Calculated values of mean nearest-neighbour distance, density and formation energy across crystals that contain gold

Using PET-OMat-S as implemented in UPET 0.3.1, we computed the mean nearest-neighbour distance, density and formation energy of 8 crystals that contain gold. The table below summarizes these values. The mean atomic mass listed here is fixed by the formula and is therefore not an outcome of the calculations.

| crystal | structure | mean atomic mass (u) | mean nearest-neighbour distance (Å) | density (g/cm³) | formation energy (eV/atom) |
|---|---|---|---|---|---|
| K2InAuCl6 | Fm-3m | 60.27 | 2.8058 | 3.46 | -1.364 |
| Al2In2CoAu | R-3m | 89.92 | 2.5511 | 7.48 | -0.226 |
| NiAuSb2 | P-3m1 | 124.80 | 2.6826 | 9.91 | -0.184 |
| Cu2AuPdSn2 | P4/nmm | 111.32 | 2.6898 | 10.30 | -0.182 |
| CdAuSb | half-Heusler | 143.71 | 2.9018 | 9.52 | -0.042 |
| Fe3CoAuPd | Amm2 | 88.31 | 2.5584 | 10.98 | 0.035 |
| Au3Sb | Pmm2 | 178.17 | 2.9624 | 14.68 | 0.040 |
| NiAgAu2 | F-43m | 140.13 | 2.7617 | 14.35 | 0.108 |

The formation energy and the density largely move together, so a higher formation energy mostly comes with a higher density. An exception is CdAuSb: its formation energy is higher than that of NiAuSb2 (-0.042 eV/atom against -0.184 eV/atom), yet its density is lower (9.52 g/cm³ against 9.91 g/cm³). The density ranges from 3.46 g/cm³ for K2InAuCl6 up to 14.68 g/cm³ for Au3Sb.